## Maximum shift of a host atom and gap between filled and empty levels of point defects in crystals that contain sulfur

The table below lists maximum shift of a host atom and gap between filled and empty levels for 11 point defects in crystals that contain sulfur, all calculated with PBE in Quantum ESPRESSO.

```
crystal,crystal structure,defect,max. shift of a host atom (Å),gap between filled and empty levels (eV)
NbAlCd2S6,R3,"Cd interstitial, cell of 31 atoms",1.349,0.00
Pb4Te2SeS,C2/m,"S-on-Se antisite, cell of 32 atoms",0.069,0.64
Al2CS,R3m,"Al vacancy (3-fold site), −2% biaxial strain in the (0001) plane, cell of 27 atoms",0.242,0.00
HfTiS4,–,"Hf-on-Ti antisite, sheet, cell of 36 atoms",0.090,0.54
MoSeS,–,"S vacancy, sheet, cell of 35 atoms",0.076,0.95
PbS,I4/mmm,"Pb vacancy, +2.25% biaxial strain in the (001) plane, cell of 31 atoms",0.144,0.00
Li8SeS3,Pm-3m,"S vacancy, cell of 47 atoms",0.019,1.18
Hg2SeS,P3m1,"O interstitial, −0.75% biaxial strain in the (0001) plane, cell of 37 atoms",0.744,0.00
Pb4TeSeS2,R3m,"S vacancy (site 2 of 2), −2% biaxial strain in the (0001) plane, cell of 31 atoms",0.105,0.00
Pb2SeS,R-3m,"S-on-Se antisite, cell of 28 atoms",0.056,0.49
MgCdS2,R-3m,"Mg vacancy, cell of 27 atoms",0.172,0.00
```

A larger gap between filled and empty levels goes, on the whole, with a smaller maximum shift of a host atom. Against the trend, the S vacancy in MoSeS combines a larger gap between filled and empty levels than the S-on-Se antisite in Pb2SeS (0.95 eV versus 0.49 eV) with a larger maximum shift of a host atom (0.076 Å versus 0.056 Å). Between the S vacancy in Li8SeS3, at 0.019 Å, and the Cd interstitial in NbAlCd2S6, at 1.349 Å, lie all other maximum shifts of a host atom of the table.